### Computed Poisson's ratio and Young's modulus, crystals that contain nitrogen

The table lists the Poisson's ratio and Young's modulus of 9 crystals that contain nitrogen, calculated with PBE in the unnamed code.

| crystal | Poisson's ratio | Young's modulus (GPa) |
|---|---|---|
| Ta2Nb3N5 (P-6m2) | 0.2167 | 548.86 |
| Sc4AlGaN6 (C2/m) | 0.2461 | 313.42 |
| YSc4AlN6 (Cm) | 0.2169 | 305.05 |
| AlBPN (P3m1) | 0.2154 | 280.13 |
| Lu2Si3N4O3 (P-42_1m) | 0.2589 | 226.42 |
| La2Si3N4O3 (P-42_1m) | 0.2691 | 206.26 |
| In3BN4 (Cmc2_1) | 0.3050 | 169.22 |
| YGaIn2N4 (Cm) | 0.3356 | 120.26 |
| Al6As3P2N (P31m) | 0.2659 | 117.35 |

For most crystals, the higher the Young's modulus, the lower the Poisson's ratio. Compare Sc4AlGaN6 and AlBPN. With 313.42 GPa, the Young's modulus of Sc4AlGaN6 is higher than the 280.13 GPa of AlBPN, yet its Poisson's ratio, 0.2461, is higher than 0.2154. A further case is In3BN4 against Al6As3P2N. Although In3BN4 has the higher Young's modulus (169.22 GPa versus 117.35 GPa), its Poisson's ratio is higher, at 0.3050 compared with 0.2659 for Al6As3P2N. YGaIn2N4 has the highest Poisson's ratio in the table (0.3356), and AlBPN has the lowest Poisson's ratio (0.2154). Crystals that contain aluminium, 4 in number, average 0.2361 in Poisson's ratio, compared with 0.2771 for the rest.